## Crystals that contain oxygen: effective hole mass and formation energy

For 11 crystals that contain oxygen, the effective hole mass and formation energy given here were calculated with PBE, using VASP 6.6.1.

| crystal | hole mass (mₑ) | formation energy (eV/atom) |
|---|---|---|
| Zr3TiO8 (I-42m) | 1.695 | -3.3292 |
| SrHfAl6O12 (C2) | 3.140 | -2.9670 |
| HfO2 (Pca2_1) | 1.892 | -3.5415 |
| Lu4S5O (Cm) | 0.490 | -2.1686 |
| MgZn3Cd3O7 (Cm) | 0.271 | -1.4015 |
| Ba2LaSbO6 (R-3) | 7.355 | -2.6195 |
| KLiTa2O6 (R3m) | 1.627 | -2.6532 |
| ZrTiO4 (Pmn2_1) | 2.082 | -3.1919 |
| SiGeSn2O8 (Immm) | 1.421 | -1.7855 |
| Si3SnO8 (C2/m) | 1.377 | -2.2759 |
| NbBiO4 (P2/c) | 0.876 | -2.1496 |

The formation energy ranges from -3.5415 eV/atom for HfO2 to -1.4015 eV/atom for MgZn3Cd3O7. The effective hole mass and the formation energy tend to move in opposite directions: a larger effective hole mass usually comes with a lower formation energy. Ba2LaSbO6 goes against this trend. Its effective hole mass is larger than that of Zr3TiO8, 7.355 mₑ against 1.695 mₑ. Yet its formation energy is higher, -2.6195 eV/atom against -3.3292 eV/atom.